Calculated electron affinity, band gap and ionisation energy of sheets that contain sulfur

This table gives electron affinity, band gap and ionisation energy for 14 sheets that contain sulfur. The values are not measured. They were calculated with HSE06, using VASP 6.6.1. Before these calculations, the structures had been relaxed with PBEsol, which is a different method.

```
crystal      electron affinity (eV)  band gap (eV)  ionisation energy (eV)
GeSnBi4S8                      5.06          1.072                   6.132
CdSnAs2S6                      4.19          1.965                   6.156
Hf2Pt2Se3S5                    4.51          1.677                   6.184
Ge5SnSe8S4                     5.42          0.787                   6.205
As2S3                          3.41          2.852                   6.264
ZrHf2SeS5                      4.92          1.806                   6.722
Zr3SeS5                        5.00          1.751                   6.756
GaS                            3.44          3.385                   6.823
HfSnSeS3                       6.02          0.859                   6.878
AlPS4                          3.67          3.234                   6.901
TiSnS4                         6.08          0.838                   6.913
Sc2SeS2                        4.75          2.222                   6.970
Hf3SnS8                        6.11          0.966                   7.073
BiSBr                          4.86          2.437                   7.298
```

When the crystals are compared by band gap, those with a larger band gap mostly have a smaller electron affinity. Hf3SnS8 and Ge5SnSe8S4 do not follow this tendency. Hf3SnS8 has the larger band gap (0.966 eV against 0.787 eV), but its electron affinity is larger (6.11 eV against 5.42 eV).